# Results: work function, density of states near the Fermi level and surface energy of films with (111) faces

In the table, 12 films with (111) faces are listed together with their work function, density of states near the Fermi level and surface energy, obtained from r2SCAN calculations performed in GPAW.

```
crystal     crystal structure    film  work function (eV)  DOS within 0.2 eV of the Fermi level (states/eV per atom)  surface energy (J/m²)
HgPt3(111)         Cu3Au type  11.5 Å               5.174                                                       0.96                  1.153
AgAu3(111)         Cu3Au type   7.0 Å               5.038                                                       0.46                  0.908
Rh(111)                   fcc   6.6 Å               5.008                                                       1.60                  2.158
Cu3Pt(111)         Cu3Au type  10.6 Å               5.006                                                       0.34                  1.589
InPt3(111)         Cu3Au type   6.9 Å               4.998                                                       0.83                  1.408
TiNi3(111)         Cu3Au type   4.1 Å               4.763                                                       1.21                  2.363
Cu3Ag(111)         Cu3Au type   8.6 Å               4.714                                                       0.25                  1.254
Ru2P(111)        antifluorite   6.3 Å               4.640                                                       1.34                  1.870
TiAl3(111)         Cu3Au type   9.1 Å               4.410                                                       0.37                  1.087
Zr(111)                   fcc   7.7 Å               4.390                                                       1.69                  1.654
Al(111)                   fcc  13.8 Å               4.101                                                       0.42                  0.936
Sr(111)                   bcc  13.5 Å               2.490                                                       1.54                  0.458
```

When the surface energy is compared with the work function across the table, no systematic trend emerges.